# Computed density of states near the Fermi level and Fermi velocity, crystals that contain iridium

The table lists the density of states near the Fermi level and Fermi velocity of 7 crystals that contain iridium, calculated with LDA in Quantum ESPRESSO 7.5. The calculations start from structures that had already been relaxed with PBE.

| crystal | DOS within 0.2 eV of the Fermi level (states/eV per atom) | mean Fermi velocity (×10⁵ m/s) |
|---|---|---|
| Ir2P (antifluorite) | 0.3 | 9.650 |
| Al2PtIr (P4/mmm) | 0.2 | 8.576 |
| Al2Ir (P4/mmm) | 0.3 | 8.305 |
| RhIr (P4/mmm) | 1.2 | 5.873 |
| IrMo (Pmma) | 0.7 | 5.374 |
| PtIr3 (P2/m) | 1.3 | 4.658 |
| Cu2AgIr (P2/m) | 0.8 | 3.815 |

- At 1.3 states/eV per atom, the density of states near the Fermi level of PtIr3 is the highest in the table. At 0.2 states/eV per atom, that of Al2PtIr is the lowest.
- A higher Fermi velocity tends to come with a lower density of states near the Fermi level.
- Ir2P and Al2PtIr go against this. Ir2P has the higher Fermi velocity (9.650 ×10⁵ m/s against 8.576 ×10⁵ m/s), yet its density of states near the Fermi level, 0.3 states/eV per atom, is higher than that of Al2PtIr, 0.2 states/eV per atom.